# Calculated volume per atom, Debye temperature, density and bulk modulus of crystals that contain aluminium

Listed here are 19 crystals that contain aluminium together with their volume per atom, Debye temperature, density and bulk modulus, as calculated in VASP at the PBEsol level.

```
crystal      structure  volume per atom (Å³)  elastic Debye temperature (K)  density (g/cm³)  bulk modulus (GPa)
Ta2AlCu           Pmmm                  15.5                         325.26             12.1               182.4
Al2RuOs         P4/mmm                  13.3                         469.20             10.8               238.0
AlWB              Cmcm                  11.5                         556.17             10.7               239.5
Ti3Al2W3           R32                  15.5                         352.89             10.1               183.4
Al3PtRu2          Cmmm                  13.4                         491.10              9.9               219.3
Al3Rh2Ru         P-3m1                  13.1                         552.75              8.2               217.9
TiTaAl2           Pmmm                  16.0                         409.35              7.3               143.3
Zr4AlSiN2        P-6m2                  15.6                         534.94              6.0               162.4
YAl2GaN4          C2/m                  10.2                         724.91              5.5               206.3
Sc2Al2InN5        R-3m                  10.3                         802.32              5.3               220.8
AlIn2Sb2As        P3m1                  30.6                         227.37              5.2                49.7
BaAl2Te4          I422                  34.0                         183.85              4.9                25.8
NbAl6Mo           Cmmm                  15.2                         596.62              4.8               140.1
AlInB2O6           R-3                   9.1                         730.34              4.7               189.7
Al3As2N         Cmc2_1                  17.6                         462.07              3.9               101.6
TiAlN2           I-42d                  11.2                         672.55              3.8               201.7
Sc5AlN6             Cm                  12.7                         633.20              3.7               173.6
Al7Sb2As2P3        R3m                  23.5                         383.82              3.4                70.2
AlS               Pnnm                  22.6                         316.80              2.2                30.1
```

The Debye temperature ranges from 183.85 K for BaAl2Te4 to 802.32 K for Sc2Al2InN5. Where the Debye temperature is higher, the volume per atom is usually smaller, although the relation is not strict.

Compare Al3As2N and Ta2AlCu: the Debye temperature is higher for Al3As2N (462.07 K as opposed to 325.26 K), yet the volume per atom of Al3As2N is larger, at 17.6 Å³ against 15.5 Å³. Averaged over the 6 crystals that contain nitrogen, the Debye temperature is 638.33 K, compared with 430.42 K for the others.

Calculations of this kind do not show whether all of these crystals can be made, and some exist only on paper.